The calculations covered 19 point defects in crystals that contain aluminium. They were done in UPET 0.3.1 with PET-OMat-S. The table records the defect formation energy and maximum shift of a host atom for each.

```
crystal      crystal structure                                               defect  defect formation energy (eV)  max. shift of a host atom (Å)
Al2Pt             antifluorite                         Pt vacancy, cell of 23 atoms                           1.0                           0.01
TiNbAl12W2                Pmmm                   Nb-on-W antisite, cell of 32 atoms                          -1.1                           0.03
Al4NiRhRu2                R-3m                         Ni vacancy, cell of 31 atoms                           2.2                           0.05
Ga3AlAs4                 Pm-3m                  Al-on-Ga antisite, cell of 32 atoms                          -0.4                           0.06
TiNb3Al2C2                P3m1           Nb vacancy (site 2 of 3), cell of 31 atoms                           4.4                           0.08
Sc2AlN3                  P-3m1           Sc vacancy (site 1 of 3), cell of 47 atoms                           8.7                           0.10
Al2O3                     R-3c                          O vacancy, cell of 39 atoms                           1.8                           0.11
Y2Al2GaInN6                 P1     In-on-Y antisite (site 1 of 2), cell of 36 atoms                           3.1                           0.12
Al2NiAgRu                 I4mm                  Al-on-Ru antisite, cell of 25 atoms                          -0.1                           0.14
AlInSbP                   P3m1                  In-on-Al antisite, cell of 36 atoms                           0.5                           0.14
AlCo                     P2_13                  Al-on-Co antisite, cell of 32 atoms                           1.0                           0.15
AlIn3P4                  P-43m                  In-on-Al antisite, cell of 32 atoms                           0.8                           0.16
TaAl3                   I4/mmm                         Ta vacancy, cell of 35 atoms                           1.9                           0.16
YAlO3                       R3     Al-on-Y antisite (site 1 of 2), cell of 40 atoms                           3.2                           0.24
Al2AsP                    P3m1  Al vacancy (next to 1 As and 3 P), cell of 35 atoms                           4.9                           0.26
ThAl4C4                   I4/m                  Th-on-Al antisite, cell of 27 atoms                           1.9                           0.32
Al2Fe                     Fddd                         Al vacancy, cell of 47 atoms                           1.1                           0.32
ScAlBi2O6                   R3                    Li interstitial, cell of 41 atoms                           0.0                           0.45
AlGa3O6                     Cm                         Al vacancy, cell of 39 atoms                          11.9                           0.45
```

Defect formation energy and maximum shift of a host atom showed no clear relation in this table. Of all the crystals, the Al vacancy in AlGa3O6 reached the highest defect formation energy: 11.9 eV. The Nb-on-W antisite in TiNbAl12W2 had the lowest defect formation energy: -1.1 eV. The defects were neutral. Their energies were taken for atoms exchanged with the pure elements.